Each row is one of 8 films that contain oxygen, and the columns give its band gap and ionisation energy as calculated with PBE using VASP. The structures themselves were relaxed with LDA, not with the method used for the values.

\begin{tabular}{lrrrr}
\hline
crystal & crystal structure & film & band gap (eV) & ionisation energy (eV) \\
\hline
Sc2TiSiO7(010) & Cm & 4.3 Å & 3.3 & 5.30 \\
In2O3(0001) & R-3c & 4.8 Å & 1.3 & 5.44 \\
Al2CO(11-20) & P-6m2 & 3.4 Å & 2.2 & 5.47 \\
ZnO(100) & P4\_2/mnm & 11.1 Å & 1.0 & 5.49 \\
NaCNO(11-20) & R3m & 5.2 Å & 4.4 & 5.90 \\
HfTiO4(100) & P-42\_1m & 9.3 Å & 3.1 & 7.52 \\
TiSiO4(010) & Cmmm & 12.5 Å & 1.1 & 7.61 \\
NbBO4(110) & I4\_1/amd & 8.7 Å & 2.8 & 7.83 \\
\hline
\end{tabular}

Knowing the ionisation energy of a crystal here tells you little about its band gap. NbBO4(110) has the highest ionisation energy, 7.83 eV, and Sc2TiSiO7(010) the lowest, 5.30 eV.